# Selenium-doped crystals that contain oxygen: change in volume per atom, gap between filled and empty levels and distance to the site's neighbours

The following table collects calculated change in volume per atom, gap between filled and empty levels and distance to the site's neighbours for 8 selenium-doped crystals that contain oxygen. We obtain them with HISS in the unnamed code.

| crystal | crystal structure | defect | change in volume (%) | gap between filled and empty levels (eV) | mean distance to neighbours (Å) |
|---|---|---|---|---|---|
| CuScO2 | P6_3/mmc | Se-doped, cell of 32 atoms | 2.159 | 3.76 | 2.257 |
| SiO2 | I-42d | Se-doped, cell of 24 atoms | 2.478 | 6.18 | 2.225 |
| TiO2 | P4_2/mnm | Se-doped, cell of 48 atoms | 3.545 | 3.02 | 2.395 |
| GeO2 | Pbcn | Se-doped, cell of 24 atoms | 3.723 | 4.22 | 1.980 |
| Ba2LaRuO6 | P-1 | Se-doped, cell of 40 atoms | 3.735 | 2.69 | 2.389 |
| Na3InP2O8 | C2/m | Se-doped, cell of 42 atoms | 4.819 | 5.45 | 2.161 |
| ZnAl2O4 | spinel | Se-doped, cell of 28 atoms | 6.066 | 4.71 | 2.297 |
| MgWO4 | P2/c | Se-doped, cell of 24 atoms | 12.903 | 3.44 | 2.271 |

The gap between filled and empty levels and the distance to the site's neighbours tend to move in opposite directions: a larger gap between filled and empty levels usually comes with a smaller distance to the site's neighbours. Compare Se-doped SiO2 with Se-doped GeO2: the gap between filled and empty levels is 6.18 eV for Se-doped SiO2 and 4.22 eV for Se-doped GeO2, while the distance to the site's neighbours is 2.225 Å and 1.980 Å. So the crystal with the larger gap between filled and empty levels here has the larger distance to the site's neighbours. Another exception comes from Se-doped ZnAl2O4 and Se-doped CuScO2. The gap between filled and empty levels of Se-doped ZnAl2O4 is larger (4.71 eV versus 3.76 eV), yet Se-doped ZnAl2O4 has a larger distance to the site's neighbours than Se-doped CuScO2, with 2.297 Å compared with 2.257 Å. The smallest gap between filled and empty levels belongs to Se-doped Ba2LaRuO6 (2.69 eV), the largest gap between filled and empty levels to Se-doped SiO2 (6.18 eV).